Crystals that contain tellurium, calculated minimum direct gaps

The minimum direct gaps given here for 14 crystals that contain tellurium come from PBE0@PBE calculations in GPAW 26.7.0. Structures had been relaxed with PBE+D3(BJ) before these calculations. The mean atomic mass is not calculated but follows from the formula.

\begin{tabular}{lrrr}
\hline
crystal & structure & mean atomic mass (u) & minimum direct gap (eV) \\
\hline
CdMoTeO6 & P-42\_1m & 48.0 & 5.48 \\
YTeCl & P6\_3mc & 84.0 & 3.68 \\
GaTeCl & Pnnm & 77.6 & 3.63 \\
Al2TeSe & R3m & 65.1 & 2.59 \\
BiTeCl & P6\_3mc & 124.0 & 2.37 \\
W2TeSe3 & P3m1 & 122.0 & 2.34 \\
Mo4Te3Se5 & P3m1 & 96.8 & 1.98 \\
Ga2TeSe & P-3m1 & 86.5 & 1.70 \\
Ga3InTeSe3 & P3m1 & 86.1 & 1.66 \\
Ga2TeSe & P6\_3mc & 86.5 & 1.51 \\
Ga2TeSe & P-6m2 & 86.5 & 1.35 \\
Bi3SbTe5Se & Pm & 146.6 & 1.05 \\
Sb4Te4SeS & Cm & 110.8 & 0.91 \\
Bi2TeSeS & R3m & 131.3 & 0.77 \\
\hline
\end{tabular}

A higher mean atomic mass tends to go with a smaller minimum direct gap. The tendency fails for BiTeCl compared with Ga2TeSe (P6_3mc): mean atomic mass 124.0 u against 86.5 u, yet minimum direct gap 2.37 eV against 1.51 eV, so its minimum direct gap is larger despite its higher mean atomic mass. The 10 crystals that contain selenium have a mean minimum direct gap of 1.59 eV, the others one of 3.79 eV.